Listed here are 18 crystals of space group R-3m with their mean nearest-neighbour distance and density of states near the Fermi level. These are calculated values, obtained with r2SCAN in VASP 6.6.1, not measurements. The mean atomic mass listed here follows from the formula alone and is not an output of the calculations.

| crystal | mean atomic mass (u) | mean nearest-neighbour distance (Å) | DOS within 0.2 eV of the Fermi level (states/eV per atom) |
|---|---|---|---|
| Hf3Sb2 | 155.8 | 2.956 | 0.71 |
| Pd3Pb2Se2 | 127.4 | 2.616 | 0.36 |
| InSb | 118.3 | 3.045 | 0.61 |
| Pb2NCl | 116.0 | 2.724 | 0.09 |
| AgSn | 113.3 | 2.956 | 0.32 |
| HfWC2 | 96.6 | 2.223 | 0.26 |
| GeSn | 95.7 | 2.627 | 0.15 |
| ZrTa4C5 | 87.5 | 2.243 | 0.27 |
| Cd4TeS3 | 84.2 | 2.780 | 0.13 |
| Sc2GeTe2Se2 | 82.2 | 2.674 | 0.70 |
| Hf3TiN4 | 79.9 | 2.220 | 0.31 |
| Ta3Nb2C5 | 78.9 | 2.234 | 0.33 |
| Ni3Cu3Sn2 | 75.5 | 2.560 | 0.40 |
| TaVC2 | 64.0 | 2.147 | 0.40 |
| MnCo3 | 57.9 | 2.456 | 0.59 |
| Zr5C2N3 | 52.2 | 2.305 | 0.24 |
| CoRuSi4 | 45.4 | 2.304 | 0.28 |
| Ti2Nb3N5 | 44.4 | 2.153 | 0.44 |

The mean nearest-neighbour distance ranges from 2.147 Å for TaVC2 to 3.045 Å for InSb. Broadly, the mean nearest-neighbour distance follows the mean atomic mass: a higher mean atomic mass mostly goes with a larger mean nearest-neighbour distance. HfWC2 and Ni3Cu3Sn2 show an exception. The mean atomic mass is higher for HfWC2 (96.6 u, against 75.5 u for Ni3Cu3Sn2), yet the mean nearest-neighbour distance of HfWC2 is smaller: 2.223 Å against 2.560 Å.